### Electron affinity, ionisation energy and band gap of films with (100) faces

Listed below are 7 films with (100) faces. Their electron affinity, ionisation energy and band gap were calculated in the unnamed code with HSE06. Prior structure relaxation: r2SCAN.

| crystal | crystal structure | film | electron affinity (eV) | ionisation energy (eV) | band gap (eV) |
|---|---|---|---|---|---|
| ZnHg2TeS2(100) | Imm2 | 4.3 Å | 3.5 | 6.025 | 2.5 |
| ZrTiO4(100) | Pmma | 3.9 Å | 3.6 | 8.149 | 4.5 |
| Cu2GeS3(100) | Imm2 | 5.6 Å | 5.0 | 5.665 | 0.6 |
| Ga2AgAsSe2(100) | I-4m2 | 4.0 Å | 3.9 | 4.861 | 0.9 |
| GaIn4Sb5(100) | I-4m2 | 9.3 Å | 3.7 | 4.859 | 1.2 |
| Ag2S3(100) | Fdd2 | 6.0 Å | 4.4 | 6.197 | 1.8 |
| MgGa2SiN4(100) | I-42m | 6.8 Å | 5.8 | 6.511 | 0.7 |

- ZrTiO4(100) has the largest band gap (4.5 eV), and Cu2GeS3(100) has the smallest band gap (0.6 eV).
- Band gap tends to fall as electron affinity rises in this table.
- Against the trend, ZrTiO4(100) has a larger electron affinity than ZnHg2TeS2(100), 3.6 eV against 3.5 eV, while its band gap of 4.5 eV is larger than the 2.5 eV of ZnHg2TeS2(100).
- Crystals that contain gallium (3 of them) average 0.9 eV in band gap, against 2.4 eV for the others.